Mean nearest-neighbour distance and formation energy in a set of crystals that contain niobium

This entry holds the mean nearest-neighbour distance and formation energy of 12 crystals that contain niobium, as calculated with MACE-MPA-0 in MACE. The mean atomic mass is fixed by the formula and is not an output of the calculations.

| crystal | structure | mean nearest-neighbour distance (Å) | mean atomic mass (u) | formation energy (eV/atom) |
|---|---|---|---|---|
| Y2TaNbO8 | C2 | 1.98 | 48 | −3.3491 |
| TaNbMoC3 | P3m1 | 2.21 | 68 | −0.3543 |
| Li2NbSbO6 | R3 | 1.99 | 32 | −2.1943 |
| TiNbPb2O6 | P4/mmm | 2.16 | 65 | −2.2648 |
| Ta3Nb5 | Pmmm | 2.83 | 126 | −0.0049 |
| ZrTaNb4N6 | P3m1 | 2.23 | 61 | −1.1284 |
| Ba2HfNbO6 | P4/mmm | 2.26 | 64 | −3.2044 |
| Nb2O5 | C2/m | 1.88 | 38 | −2.7411 |
| Sc2Nb2Al3GaSb4 | Cm | 2.84 | 76 | −0.2690 |
| Li2NbAgO4 | P-6m2 | 2.02 | 35 | −1.6724 |
| TiNbAsC | P4/mmm | 2.39 | 57 | −0.2195 |
| NaNbS2 | P6_3/mmc | 2.60 | 45 | −1.2410 |

In most pairs of crystals, the one with the higher formation energy also has the larger mean nearest-neighbour distance. For Li2NbAgO4 and Ba2HfNbO6 the order is different: Li2NbAgO4 has the higher formation energy (−1.6724 eV/atom versus −3.2044 eV/atom), while its mean nearest-neighbour distance (2.02 Å) is smaller than that of Ba2HfNbO6 (2.26 Å). The same kind of departure appears for TaNbMoC3 and NaNbS2. Here TaNbMoC3 reaches a higher formation energy, −0.3543 eV/atom as opposed to −1.2410 eV/atom, and still its mean nearest-neighbour distance is smaller, at 2.21 Å compared with 2.60 Å for NaNbS2. Sc2Nb2Al3GaSb4 has the largest mean nearest-neighbour distance here, at 2.84 Å, and Nb2O5 the smallest, at 1.88 Å.